For 16 crystals of space group C2/c I calculated the effective hole mass and band gap with r2SCAN, using GPAW 26.7.0, and collected the results below. The mean atomic mass column isn't a calculated result. It follows directly from the formula.

```
crystal,hole mass (mₑ),mean atomic mass (u),band gap (eV)
YSc2N3,0.37,37,0.45
SiGe,0.16,50,0.74
VAg3O4,1.24,55,1.14
K2Sn2Se5,1.02,79,1.28
Sc3InN4,0.61,38,1.46
AgSbS2,1.12,73,1.58
BiO2,2.07,80,1.64
YSc2In2N5,0.87,48,1.94
Na3BSe3,1.50,45,2.45
SiGe2SnO8,1.36,35,2.67
CsGaS2,2.16,67,3.76
CsAlS2,1.93,56,4.10
Al2Ge2O7,4.70,28,4.43
Si2GeO6,2.27,25,4.47
LuYSi2O7,2.58,39,5.38
CO2,1.82,15,7.76
```

Band gap and effective hole mass tend to move together here. The crystals with a larger band gap mostly show a larger effective hole mass. Compare YSc2In2N5 and VAg3O4: YSc2In2N5 has a band gap of 1.94 eV and VAg3O4 one of 1.14 eV, so YSc2In2N5 has the larger band gap. Its effective hole mass is smaller, though: 0.87 mₑ for YSc2In2N5, 1.24 mₑ for VAg3O4. The same thing happens with SiGe2SnO8 and BiO2. With 2.67 eV, SiGe2SnO8 has the larger band gap (against 1.64 eV for BiO2), but its effective hole mass is smaller: 1.36 mₑ against 2.07 mₑ. The effective hole mass runs from 0.16 mₑ for SiGe up to 4.70 mₑ for Al2Ge2O7.